**Results for crystals of four elements: minimum direct gaps**

For 9 crystals of four elements, the minimum direct gaps were calculated with PBEsol+D3(BJ) using GPAW 26.7.0. The results are tabulated below. The crystal structures had been relaxed with LDA before these calculations. Mean atomic mass was not a result of the runs. It was worked out from each formula.

\begin{tabular}{lrrr}
\hline
crystal & structure & minimum direct gap (eV) & mean atomic mass (u) \\
\hline
CaMgSi2O6 & C2/c & 5.32 & 21.65 \\
CaZnSi2O6 & C2/c & 4.38 & 25.76 \\
CaCdSi2O6 & C2/c & 3.93 & 30.47 \\
Mg2SiGeN4 & Pc & 3.78 & 25.67 \\
GaInCu2O4 & P2/m & 0.75 & 46.95 \\
Ga4Sb2AsP & I-4 & 0.72 & 78.54 \\
Ga4Sb2PN & I-4 & 0.44 & 70.92 \\
Al2InSb2As & I-4m2 & 0.42 & 81.20 \\
Cd6TeSe2S3 & Cm & 0.37 & 88.02 \\
\hline
\end{tabular}

In most cases, a crystal with a higher mean atomic mass showed a smaller minimum direct gap. One case ran the other way: CaZnSi2O6, with the higher mean atomic mass (25.76 u against 25.67 u for Mg2SiGeN4), had a minimum direct gap of 4.38 eV, larger than the 3.78 eV of Mg2SiGeN4. Mean minimum direct gap: 4.35 eV for the 4 crystals that contain silicon, 0.54 eV for the others. Of the crystals in the table, CaMgSi2O6 had the largest minimum direct gap (5.32 eV) and Cd6TeSe2S3 the smallest minimum direct gap (0.37 eV).